**Volume per atom and effective electron mass of crystals of three elements**

Calculated volume per atom and effective electron mass of 11 crystals of three elements (r2SCAN, VASP 6.6.1). The mean atomic mass requires no calculation, only the formula.

| crystal | structure | mean atomic mass (u) | volume per atom (Å³) | electron mass (mₑ) |
|---|---|---|---|---|
| HfGeO4 | I4_1/a | 52.5 | 10.26 | 0.780 |
| ZrGeO4 | P-42_1m | 38.0 | 11.06 | 0.806 |
| Si6SnC7 | R3m | 26.5 | 11.10 | 0.394 |
| Cd2HgF6 | P-3m1 | 59.9 | 13.55 | 0.421 |
| TiSiO4 | P321 | 23.3 | 18.45 | 2.442 |
| Zn3SeS2 | I-4m2 | 56.5 | 20.57 | 0.170 |
| Ga5In2As7 | Cm | 78.8 | 24.29 | 0.034 |
| CaGa2Se4 | I-4 | 70.8 | 26.71 | 0.275 |
| CaP2C | R-3m | 28.5 | 27.03 | 0.771 |
| Zn5Te4Se | Imm2 | 91.6 | 27.32 | 0.117 |
| NaSrSb | half-Heusler | 77.5 | 37.16 | 0.669 |

- In most cases a crystal with a higher mean atomic mass has a smaller effective electron mass.
- HfGeO4 is an exception: its mean atomic mass is higher than that of Si6SnC7 (52.5 u against 26.5 u), yet its effective electron mass is larger (0.780 mₑ against 0.394 mₑ).
- At 2.442 mₑ, the effective electron mass of TiSiO4 is the largest effective electron mass in the table. At 0.034 mₑ, that of Ga5In2As7 is the smallest effective electron mass.